### Table of maximum shift of a host atom and outward shift of the neighbours for point defects in crystals that contain antimony

We calculate the maximum shift of a host atom and outward shift of the neighbours of 13 point defects in crystals that contain antimony with SevenNet-0+D3(BJ), using SevenNet 0.13.0, and collect the results in the table below.

| crystal | crystal structure | defect | max. shift of a host atom (Å) | mean outward shift of neighbours (Å) |
|---|---|---|---|---|
| BiSbSe3 | R3m | Sb vacancy, cell of 34 atoms | 0.12 | 0.046 |
| Sb4Se3SI4 | Pm | Se-on-I antisite (site 3 of 4), cell of 24 atoms | 0.24 | -0.240 |
| Bi2SbTe3 | P3m1 | Sb-on-Bi antisite (site 4 of 4), cell of 36 atoms | 0.04 | -0.037 |
| InSbTe2Se | R3m | Te-on-In antisite, cell of 35 atoms | 0.23 | 0.122 |
| Al5Ga3Sb4P4 | R3m | Ga vacancy (site 2 of 3), cell of 47 atoms | 0.38 | -0.361 |
| Sb2SeSI2 | Pmn2_1 | S-on-Sb antisite (3-fold site), cell of 24 atoms | 0.24 | -0.004 |
| Sb2Te3 | R-3m | Sb-on-Te antisite (3-fold site), cell of 35 atoms | 0.11 | -0.083 |
| Bi3SbTe6 | R3m | Te vacancy (site 2 of 6), cell of 29 atoms | 0.14 | -0.081 |
| Al2SbAs | P-4m2 | Sb-on-As antisite, cell of 32 atoms | 0.17 | 0.168 |
| Li2TaSbO6 | R3 | Sb vacancy, cell of 39 atoms | 0.54 | 0.173 |
| Bi3SbTe5S | Cm | Bi vacancy (site 3 of 3), cell of 29 atoms | 0.26 | 0.039 |
| Ga6Sb5As | P3m1 | As-on-Ga antisite (site 1 of 6), cell of 36 atoms | 0.07 | 0.061 |
| AlGaSbAs | R3m | Ga vacancy, cell of 27 atoms | 0.36 | -0.328 |

For maximum shift of a host atom, the values run between 0.04 Å for the Sb-on-Bi antisite in Bi2SbTe3 and 0.54 Å for the Sb vacancy in Li2TaSbO6. Across the table, maximum shift of a host atom and outward shift of the neighbours vary without a clear pattern between them.